Table of elastic constant C11, minimum optical phonon frequency, elastic constant C44 and elastic constant C33: crystals of space group P-6m2

The table below lists the elastic constant C11, minimum optical phonon frequency, elastic constant C44 and elastic constant C33 of 13 crystals of space group P-6m2, which I calculated with r2SCAN in the unnamed plane-wave code.

```json
[
  {"crystal": "LaScIn2O6", "C11 (GPa)": 190.8, "min. optical phonon at Γ (cm⁻¹)": -261.7, "C44 (GPa)": 33, "C33 (GPa)": 193.70},
  {"crystal": "LiIn2TlC2", "C11 (GPa)": 69.5, "min. optical phonon at Γ (cm⁻¹)": 22.3, "C44 (GPa)": 10, "C33 (GPa)": 46.86},
  {"crystal": "CsBa2AsBr2", "C11 (GPa)": 36.6, "min. optical phonon at Γ (cm⁻¹)": 32.8, "C44 (GPa)": 12, "C33 (GPa)": 41.45},
  {"crystal": "Y2Sc2Si3", "C11 (GPa)": 109.5, "min. optical phonon at Γ (cm⁻¹)": 44.9, "C44 (GPa)": 30, "C33 (GPa)": 78.78},
  {"crystal": "Al2InCuO4", "C11 (GPa)": 329.4, "min. optical phonon at Γ (cm⁻¹)": 62.0, "C44 (GPa)": 49, "C33 (GPa)": 520.20},
  {"crystal": "CuIr3", "C11 (GPa)": 554.2, "min. optical phonon at Γ (cm⁻¹)": 75.4, "C44 (GPa)": 88, "C33 (GPa)": 474.18},
  {"crystal": "VW3N4", "C11 (GPa)": 681.9, "min. optical phonon at Γ (cm⁻¹)": 81.2, "C44 (GPa)": 155, "C33 (GPa)": 766.68},
  {"crystal": "ZrTaNb2N4", "C11 (GPa)": 593.8, "min. optical phonon at Γ (cm⁻¹)": 98.6, "C44 (GPa)": 175, "C33 (GPa)": 644.38},
  {"crystal": "ZrNb3N4", "C11 (GPa)": 584.0, "min. optical phonon at Γ (cm⁻¹)": 115.5, "C44 (GPa)": 171, "C33 (GPa)": 642.84},
  {"crystal": "Ta2MoN3", "C11 (GPa)": 637.8, "min. optical phonon at Γ (cm⁻¹)": 120.1, "C44 (GPa)": 170, "C33 (GPa)": 751.32},
  {"crystal": "Nb2SiC", "C11 (GPa)": 272.6, "min. optical phonon at Γ (cm⁻¹)": 155.4, "C44 (GPa)": 132, "C33 (GPa)": 446.10},
  {"crystal": "Nb2VCN2", "C11 (GPa)": 551.1, "min. optical phonon at Γ (cm⁻¹)": 158.8, "C44 (GPa)": 160, "C33 (GPa)": 825.82},
  {"crystal": "Mo2SbP", "C11 (GPa)": 267.3, "min. optical phonon at Γ (cm⁻¹)": 166.8, "C44 (GPa)": 148, "C33 (GPa)": 376.13}
]
```

Sorting by elastic constant C44 roughly sorts by minimum optical phonon frequency too, since higher elastic constants C44 tend to come with higher minimum optical phonon frequencies. One pair that does not fit is ZrTaNb2N4 (elastic constant C44 175 GPa, minimum optical phonon frequency 98.6 cm⁻¹) and Mo2SbP (elastic constant C44 148 GPa, minimum optical phonon frequency 166.8 cm⁻¹). The elastic constant C44 of ZrTaNb2N4 is higher, and still its minimum optical phonon frequency is lower.

In the table of phonon frequencies, a negative value stands for an imaginary frequency, and that tells me the structure is not stable in this form.